## Table of distance to the site's neighbours and change in volume per atom for point defects in crystals that contain silver

The table lists the distance to the site's neighbours and change in volume per atom of 7 point defects in crystals that contain silver, all calculated with PBEsol in VASP.

```
crystal     crystal structure                                             defect  mean distance to neighbours (Å)  change in volume (%)
AlAgO2               P6_3/mmc                         Pb-doped, cell of 32 atoms                             2.16                   6.6
AgCl                     R-3m  6.25% Cd, +2.4% biaxial strain in the (111) plane                             2.69                   1.3
CuAg2Sn                    Pm                                           12.5% Au                             2.89                   1.1
GaAgTe2                 I-42d                          P-doped, cell of 32 atoms                             2.70                   0.6
TiAg                   P4/nmm                         Pd-doped, cell of 32 atoms                             2.86                  -0.5
Ag                        fcc                         Li-doped, cell of 27 atoms                             2.84                  -0.5
AlAgSb4O12               P2/m                                             25% Sn                             2.07                  -1.9
```

The change in volume per atom is largest for Pb-doped AlAgO2 and smallest for AlAgSb4O12 with 25% Sn: 6.6 % against -1.9 %. In this table, the distance to the site's neighbours and the change in volume per atom show no clear relation.